Calculations with PET-OMAD-S in UPET 0.3.1 supply the Debye temperature, linear thermal expansion coefficient at 300 K and shear modulus of 12 crystals that contain titanium, and the table collects the results. Unlike the other columns, the mean atomic mass is not computed from the calculations. It is fixed by the formula alone.

| crystal | structure | elastic Debye temperature (K) | linear thermal expansion at 300 K (×10⁻⁶/K) | shear modulus (GPa) | mean atomic mass (u) |
|---|---|---|---|---|---|
| Ti3NbH8 | Pm-3m | 241.9 | 3.2 | 9 | 20.4 |
| TiSO | P2_13 | 523.1 | 7.3 | 56 | 32.0 |
| LuTiRu2 | Heusler | 309.7 | 9.2 | 60 | 106.2 |
| Ti2CuRu | P4/mmm | 402.8 | 11.2 | 65 | 65.1 |
| Hf3TiNi4Sn4 | P-43m | 333.8 | 9.0 | 69 | 107.7 |
| Ba2TiNbO6 | Fm-3m | 559.3 | 8.7 | 103 | 51.1 |
| ZrTi2C3 | Immm | 763.5 | 5.0 | 149 | 37.2 |
| TiNb2C3 | Immm | 699.8 | 7.2 | 152 | 45.0 |
| HfTi2N3 | I4/mmm | 643.9 | 6.7 | 154 | 52.7 |
| TiSi3O8 | Pmmm | 1016.0 | 5.0 | 167 | 21.7 |
| Hf2TiB6 | R-3m | 751.1 | 6.0 | 217 | 52.2 |
| TiV2B6 | R-3m | 1114.9 | 7.2 | 231 | 23.8 |

A general trend links the two properties, in that a higher shear modulus usually comes with a higher Debye temperature. Compare Hf3TiNi4Sn4 with TiSO: Hf3TiNi4Sn4 has the higher shear modulus, 69 GPa against 56 GPa, while its Debye temperature of 333.8 K is lower than the 523.1 K of TiSO. TiV2B6 stands out with a Debye temperature of 1114.9 K, the highest in the table, while the Debye temperature of Ti3NbH8, at 241.9 K, is the lowest.